The table gives calculated band gap and mean nearest-neighbour distance for 8 crystals with the zinc-blende structure. The calculations were done in SIESTA at the BLYP level. The mean atomic mass in the table is not a calculated result, since it follows directly from the formula.

| crystal | mean atomic mass (u) | band gap (eV) | mean nearest-neighbour distance (Å) |
|---|---|---|---|
| AlN | 20 | 3.6 | 1.92 |
| GaN | 42 | 1.3 | 2.00 |
| ZnO | 41 | 0.9 | 2.02 |
| ScN | 29 | 2.5 | 2.14 |
| InN | 64 | 0.0 | 2.23 |
| NiSi | 43 | 0.0 | 2.27 |
| CdSe | 96 | 0.4 | 2.71 |
| CdTe | 120 | 0.4 | 2.90 |

In general, the mean atomic mass and the mean nearest-neighbour distance go up together, although not in every case. One case that goes against this is GaN compared with ScN. With a mean atomic mass of 42 u against 29 u, GaN has the higher mean atomic mass, but its mean nearest-neighbour distance of 2.00 Å is smaller than the 2.14 Å of ScN.

We can follow a single element down its group in AlN 1.92 Å, GaN 2.00 Å, InN 2.23 Å. The mean nearest-neighbour distance increases at each step. The largest mean nearest-neighbour distance we found belongs to CdTe, at 2.90 Å. The smallest belongs to AlN, at 1.92 Å.

The band gaps here come from BLYP, which usually gives values smaller than measured ones.